### Band gap, ionisation energy and electron affinity of films with (110) faces

This update covers 16 films with (110) faces, with the band gap, ionisation energy and electron affinity of each calculated with PBE in VASP. For the geometry, we relied on structures relaxed earlier with PBEsol.

```
crystal         crystal structure                    film  band gap (eV)  ionisation energy (eV)  electron affinity (eV)
BAs(110)              zinc blende                  16.9 Å           0.27                    5.05                   4.776
GaCuSe2(110)                I-42d                   5.9 Å           0.61                    5.28                   4.672
InAgS2(110)                 I-42d                   8.2 Å           1.27                    5.81                   4.542
InAs(110)             zinc blende                   6.5 Å           0.40                    4.87                   4.467
GaP(110)                        –  10 Å, P at the surface           0.94                    5.31                   4.362
Zn2SO(110)                 P4/mmm                   4.7 Å           1.38                    5.72                   4.340
InN(110)              zinc blende                   3.5 Å           1.16                    5.40                   4.245
ZnSe2(110)                   Pa-3                   4.4 Å           1.02                    5.24                   4.220
InSb(110)             zinc blende                  13.8 Å           0.54                    4.49                   3.945
AgGaS2(110)                 I-42d                   4.0 Å           2.50                    6.29                   3.790
ZnS(110)              zinc blende                  17.1 Å           2.38                    6.02                   3.634
Sc2AlGaN4(110)             P4/mmm                  10.8 Å           0.43                    3.73                   3.302
AlN(110)              zinc blende                   9.3 Å           2.59                    5.67                   3.075
CsBr(110)               CsCl type                  15.0 Å           4.00                    5.19                   1.188
CaHF(110)            half-Heusler                   9.5 Å           3.82                    4.79                   0.974
BaSrF4(110)                     –  8 Å, Ba at the surface           5.34                    6.11                   0.768
```

Of the crystals in the table, BAs(110) has the largest electron affinity, at 4.776 eV, and BaSrF4(110) the smallest, at 0.768 eV. Where the band gap is larger, the electron affinity is usually smaller. A case that breaks the pattern is InAgS2(110) next to Sc2AlGaN4(110). Its band gap is larger, 1.27 eV compared with 0.43 eV, and still its electron affinity is larger, 4.542 eV compared with 3.302 eV.